Calculations with r2SCAN in the unnamed code provide the maximum atomic spin moment and density of states near the Fermi level of the 11 films with (010) faces that contain iron shown in the table below. The structures used here are those obtained from a previous relaxation with PBE.

| crystal | crystal structure | film | max. spin moment of an atom (μB) | DOS within 0.2 eV of the Fermi level (states/eV per atom) |
|---|---|---|---|---|
| Mn2Fe3B5(010) | – | 7 Å, Mn at the surface | 2.897 | 0.43 |
| Fe3Co2B5(010) | – | 7 Å, Co at the surface | 1.925 | 0.48 |
| FeB(010) | Pnma | 7.4 Å | 2.177 | 0.51 |
| Fe6CoCu(010) | – | 8 Å, Cu at the surface | 3.009 | 0.64 |
| Fe2CoPt(010) | Immm | 6.4 Å | 3.192 | 0.72 |
| Fe3Co(010) | Cmmm | 4.0 Å | 2.996 | 0.73 |
| Fe5Co(010) | Cmmm | 8.0 Å | 3.003 | 0.73 |
| MnFe6Co(010) | – | 8 Å, Mn at the surface | 3.654 | 0.76 |
| MnFe2Co(010) | Imm2 | 8.1 Å | 3.633 | 0.80 |
| Fe3CoNiPt(010) | Amm2 | 7.4 Å | 3.256 | 0.86 |
| MnFe3(010) | Cmmm | 6.0 Å | 3.537 | 1.01 |

At the extremes of the table are MnFe6Co(010), whose maximum atomic spin moment of 3.654 μB is the largest maximum atomic spin moment listed, and Fe3Co2B5(010), whose maximum atomic spin moment of 1.925 μB is the smallest maximum atomic spin moment. A higher density of states near the Fermi level is, for the most part, accompanied by a larger maximum atomic spin moment.

Fe3Co(010) departs from this tendency. Its density of states near the Fermi level is higher than that of Fe6CoCu(010) (0.73 states/eV per atom against 0.64 states/eV per atom), yet its maximum atomic spin moment is smaller (2.996 μB against 3.009 μB). The 3 crystals that contain boron have a mean maximum atomic spin moment of 2.333 μB, compared with 3.285 μB for the remainder.